The table below gives the calculated ionisation energy, band gap and electron affinity of 8 films with (001) faces, obtained with r2SCAN in the unnamed plane-wave code. All structures were relaxed with PBEsol before these calculations.

\begin{tabular}{lrrrrr}
\hline
crystal & crystal structure & film & ionisation energy (eV) & band gap (eV) & electron affinity (eV) \\
\hline
TaInSe2S2(001) & P2\_1/c & 12.7 Å & 6.05 & 0.385 & 5.7 \\
SrNiO2(001) & Cmcm & 7.4 Å & 3.23 & 0.634 & 2.6 \\
WPbS4(001) & I4\_1/a & 7.8 Å & 6.26 & 1.139 & 5.1 \\
HfSe2(001) & P2\_1/c & 16.2 Å & 5.57 & 1.159 & 4.4 \\
HfTiO4(001) & P2/c & 5.1 Å & 6.34 & 3.356 & 3.0 \\
SnO2(001) & rutile & 6.4 Å & 7.28 & 1.410 & 5.9 \\
ZnSnO3(001) & – & 12 Å, O at the surface & 8.13 & 2.193 & 5.9 \\
ZrS2(001) & P2\_1/c & 9.3 Å & 5.57 & 1.354 & 4.2 \\
\hline
\end{tabular}

The ionisation energy generally follows the electron affinity: where one is larger, the other is usually higher. Not every pair fits. TaInSe2S2(001) has an electron affinity of 5.7 eV and HfTiO4(001) one of 3.0 eV, yet the ionisation energy of TaInSe2S2(001) (6.05 eV) is lower than that of HfTiO4(001) (6.34 eV). At the top end, ZnSnO3(001) reaches an ionisation energy of 8.13 eV, and at the bottom end SrNiO2(001) has 3.23 eV.